We calculate the ionisation energy, electron affinity and band gap of 8 films that contain calcium with r2SCAN, running the unnamed code, and collect the results in this table. The calculations start from structures already relaxed with PBE.

```
crystal	crystal structure	film	ionisation energy (eV)	electron affinity (eV)	band gap (eV)
Ca2Zn3CdSb4(10-11)	–	14 Å, Cd at the surface	4.095	3.42	0.7
Ca2MgZn3Sb4(10-11)	–	14 Å, Mg at the surface	3.619	2.84	0.8
SrCaTi2O6(100)	I-42m	8.2 Å	6.372	3.59	2.8
CaTiTeO2(11-20)	P3m1	7.3 Å	4.307	3.28	1.0
CaLiAs(10-10)	P-62m	6.2 Å	3.183	2.33	0.9
CaZn2Sb2(10-11)	P-3m1	3.5 Å	4.474	3.45	1.0
Ca2Zn3SnSb4(10-11)	–	14 Å, Sn at the surface	3.896	3.24	0.7
BaCaGa4P4(11-20)	P-3m1	3.9 Å	3.435	2.55	0.9
```

In most cases, a crystal whose ionisation energy is higher also has a larger electron affinity. Compare CaTiTeO2(11-20) with Ca2Zn3CdSb4(10-11): CaTiTeO2(11-20) has a higher ionisation energy (4.307 eV against 4.095 eV), and still its electron affinity is smaller (3.28 eV against 3.42 eV).